### Computed minimum direct gaps across crystals of two elements

Table of minimum direct gaps, calculated with WC in Elk, covering 14 crystals of two elements. Structures were relaxed beforehand with PBE. Mean atomic mass comes straight from the formula, not from the calculations.

| crystal | structure | mean atomic mass (u) | minimum direct gap (eV) |
|---|---|---|---|
| TiO2 | P4_2/nmc | 27 | 2.5 |
| ScN | P6_3/mmc | 29 | 1.1 |
| CrSi2 | P6_222 | 36 | 0.5 |
| Si7Sn | I-42m | 39 | 0.5 |
| BaH2 | fluorite | 46 | 1.9 |
| SiGe | Imm2 | 50 | 0.4 |
| SiGe | P-6m2 | 50 | 0.4 |
| SiGe | zinc blende | 50 | 1.2 |
| Rb2S | antifluorite | 68 | 2.3 |
| LaBr3 | P6_3/m | 95 | 3.0 |
| HfC | P6_3mc | 95 | 0.8 |
| HfGe | zinc blende | 126 | 0.2 |
| CsAu | CsCl type | 165 | 1.8 |
| PbTe | zinc blende | 167 | 1.2 |

LaBr3 has the largest minimum direct gap, at 3.0 eV. HfGe has the smallest, at 0.2 eV. Sorting by minimum direct gap does not put the mean atomic mass in any recognisable order. The 5 crystals that contain silicon have a mean minimum direct gap of 0.6 eV, the others one of 1.6 eV.